The table holds formation energy, shear modulus and elastic constant C11 for 7 crystals of three elements. The values come from MACE-MPA-0 calculations run in MACE.

| crystal | structure | formation energy (eV/atom) | shear modulus (GPa) | C11 (GPa) |
|---|---|---|---|---|
| SiGeO4 | F-43m | −2.326 | 42.28 | 158.3 |
| MgZnO2 | P3m1 | −2.169 | 43.37 | 194.4 |
| Sc4InN5 | R-3m | −1.499 | 127.39 | 391.4 |
| Mg3FeS8 | R-3 | −0.742 | 41.61 | 125.6 |
| NaSrGa6 | P4/mmm | −0.126 | 18.23 | 53.3 |
| InCuAg | I4mm | 0.044 | 15.87 | 82.9 |
| HgGeSb2 | R3m | 0.152 | 9.75 | 59.9 |

On the whole, as formation energy rises, shear modulus falls, with some departures. Compare Sc4InN5 with SiGeO4: formation energy −1.499 eV/atom against −2.326 eV/atom, shear modulus 127.39 GPa against 42.28 GPa. The formation energy of Sc4InN5 is higher, yet its shear modulus is higher. Of all entries, HgGeSb2 has the highest formation energy, at 0.152 eV/atom, and SiGeO4 the lowest, at −2.326 eV/atom.